## Computed density, volume per atom and shear modulus for crystals that contain carbon

All values in the table were calculated with PET-OMat-S in UPET and give the density, volume per atom and shear modulus of 6 crystals that contain carbon.

```
crystal     structure  density (g/cm³)  volume per atom (Å³)  shear modulus (GPa)
ScNi6TeC2S         Pm            6.265                13.995                22.91
TaVC2             R3m            8.270                12.846                53.85
Ti2Fe4GeC        R-3m            7.633                10.979                65.65
Ta2CrC2          R-3m           12.231                11.891               126.97
Ta2CrC3         P-3m1           11.936                10.432               170.07
Hf4C3N          Pm-3m           12.887                12.305               183.79
```

The crystals with a higher density mostly also have a higher shear modulus. Against this tendency, TaVC2 has a higher density than Ti2Fe4GeC (8.270 g/cm³ and 7.633 g/cm³) and still a lower shear modulus (53.85 GPa and 65.65 GPa). Hf4C3N has the highest shear modulus in the table (183.79 GPa), and ScNi6TeC2S has the lowest shear modulus (22.91 GPa).